For 7 crystals that contain magnesium, the table gives the maximum atomic spin moment, band gap and formation energy as calculated with PBE in Quantum ESPRESSO 7.5. With PBE, calculated band gaps are as a rule smaller than the measured values.

| crystal | structure | max. spin moment of an atom (μB) | band gap (eV) | formation energy (eV/atom) |
|---|---|---|---|---|
| MgMn2O4 | Fddd | 3.12 | 1.066 | -2.000 |
| MgMnS2 | C2/m | 4.21 | 0.857 | -0.973 |
| MgCd2Co3O6 | Cm | 2.42 | 0.000 | -1.040 |
| Mg2CrO4 | I4/mmm | 1.49 | 0.000 | -2.015 |
| MgMnTe2 | Pmn2_1 | 4.34 | 0.629 | -0.483 |
| MgFeO2 | P4/mmm | 2.51 | 0.000 | -1.567 |
| MgMnTe2 | R3m | 4.34 | 0.636 | -0.483 |

The formation energy and the maximum atomic spin moment tend to rise together. Compare MgCd2Co3O6 with MgMn2O4: the formation energy is -1.040 eV/atom and -2.000 eV/atom, so MgCd2Co3O6 has the higher formation energy. The maximum atomic spin moment of MgCd2Co3O6 (2.42 μB) is nevertheless smaller than that of MgMn2O4 (3.12 μB). The formation energy is almost equal for MgMn2O4 and Mg2CrO4, at -2.000 eV/atom and -2.015 eV/atom. Their maximum atomic spin moment differs clearly: 3.12 μB against 1.49 μB. For the 4 crystals that contain oxygen, the formation energy averages -1.655 eV/atom, compared with -0.646 eV/atom for all others.